**Calculated volume per atom and density of crystals of space group I-42m**

The table lists the volume per atom and density of 8 crystals of space group I-42m, calculated with SevenNet-0 in SevenNet 0.13.0. Mean atomic mass comes from the formula, not from the calculations.

<table>
<tr><th>crystal</th><th>volume per atom (Å³)</th><th>density (g/cm³)</th><th>mean atomic mass (u)</th></tr>
<tr><td>Cu2HgSiTe4</td><td>28.660</td><td>6.273</td><td>108</td></tr>
<tr><td>MgZnSn2As4</td><td>27.475</td><td>4.735</td><td>78</td></tr>
<tr><td>ZnCu2GeS4</td><td>19.063</td><td>4.283</td><td>49</td></tr>
<tr><td>Zn2GaCuS4</td><td>19.684</td><td>4.137</td><td>49</td></tr>
<tr><td>Zr3SnO8</td><td>11.856</td><td>6.074</td><td>43</td></tr>
<tr><td>Si7Sn</td><td>21.761</td><td>3.007</td><td>39</td></tr>
<tr><td>BaCaTi2O6</td><td>12.387</td><td>4.948</td><td>37</td></tr>
<tr><td>SrNbAl2O6</td><td>10.365</td><td>5.295</td><td>33</td></tr>
</table>

The largest volume per atom belongs to Cu2HgSiTe4 (28.660 Å³), the smallest to SrNbAl2O6 (10.365 Å³). Broadly, volume per atom and mean atomic mass rise together, so a larger volume per atom usually means a higher mean atomic mass. Compare Si7Sn and ZnCu2GeS4: the volume per atom is 21.761 Å³ against 19.063 Å³, so larger for Si7Sn, but the mean atomic mass of Si7Sn, 39 u, is lower than the 49 u of ZnCu2GeS4. The 3 crystals that contain oxygen average 11.536 Å³ in volume per atom, the others 23.329 Å³.